The volume per atom, formation energy and maximum atomic spin moment of crystals that contain chromium

In this example, VASP and PBE were used to calculate the volume per atom, formation energy and maximum atomic spin moment for 7 crystals that contain chromium, and the results are collected in the table below. The mean atomic mass in the table is not a calculated result. It follows directly from the chemical formula.

| crystal | volume per atom (Å³) | formation energy (eV/atom) | mean atomic mass (u) | max. spin moment of an atom (μB) |
|---|---|---|---|---|
| Cr4Ni2B (Fd-3m) | 10.81 | 0.08 | 48.03 | 0.00 |
| Cr9PtOs5 (Cmm2) | 13.16 | 0.11 | 107.61 | 1.01 |
| CrFe2P (I-4) | 11.12 | −0.31 | 48.66 | 1.94 |
| Cr2Al5Sn (C2/m) | 15.70 | 0.03 | 44.70 | 1.96 |
| Y2VCrO6 (P4/mmm) | 11.22 | −2.61 | 37.67 | 2.56 |
| Hf3Cr2In3 (P6_3/mcm) | 20.02 | 0.08 | 122.99 | 2.86 |
| MnCrSO (Pm) | 14.18 | −0.90 | 38.75 | 4.18 |

Next, compare maximum atomic spin moment and volume per atom. In this table, a larger maximum atomic spin moment usually goes along with a larger volume per atom. Not every pair follows it. Compare CrFe2P and Cr9PtOs5: the maximum atomic spin moment of CrFe2P is 1.94 μB, that of Cr9PtOs5 is 1.01 μB, but for the volume per atom we find 11.12 Å³ for CrFe2P and 13.16 Å³ for Cr9PtOs5, so the volume per atom of CrFe2P is smaller. Among these crystals, Hf3Cr2In3 has the largest volume per atom (20.02 Å³). The smallest value, 10.81 Å³, is found for Cr4Ni2B. Even with almost the same maximum atomic spin moment, 1.94 μB for CrFe2P and 1.96 μB for Cr2Al5Sn, these two crystals differ clearly in volume per atom, at 11.12 Å³ and 15.70 Å³.